For 14 films with (100) faces that contain oxygen, the table gives the electron affinity, minimum direct gap and ionisation energy as obtained from PBE calculations carried out with CP2K. The atomic positions and cell shapes had already been relaxed with PBEsol before the present calculations.

```
crystal,crystal structure,film,electron affinity (eV),minimum direct gap (eV),ionisation energy (eV)
BaSrTiO4(100),I4mm,5.9 Å,1.743,2.0,3.5
RbTlO(100),P4/nmm,10.2 Å,2.707,1.2,3.3
ScGaO3(100),C2/m,12.5 Å,2.933,3.6,6.5
LiInO2(100),I4_1/amd,6.5 Å,3.628,2.1,5.5
ZrO2(100),–,"10 Å, O at the surface",3.757,3.6,7.4
YTaO4(100),P2_1,5.1 Å,3.770,3.1,6.8
ZrTiO4(100),I-4m2,7.8 Å,3.823,3.2,6.8
TaAlO4(100),C2/m,17.4 Å,3.834,4.0,7.7
LaTaSi2O8(100),I-4m2,10.3 Å,4.006,3.1,7.0
SiO2(100),rutile,8.4 Å,4.314,4.7,9.0
TiO2(100),P4_2/mnm,4.6 Å,4.694,3.3,8.0
In2O3(100),Pbcn,12.0 Å,4.923,1.0,5.9
HfGeO4(100),Cmmm,13.0 Å,6.904,1.1,8.0
PbO2(100),Pbcn,5.1 Å,7.074,0.5,7.6
```

As a rule, though not always, a crystal with a larger electron affinity also has a higher ionisation energy. An exception is found in In2O3(100) and ZrO2(100), where the crystal with the larger electron affinity, In2O3(100) (4.923 eV against 3.757 eV), has the lower ionisation energy, 5.9 eV against 7.4 eV. The electron affinity ranges from 1.743 eV for BaSrTiO4(100) to 7.074 eV for PbO2(100).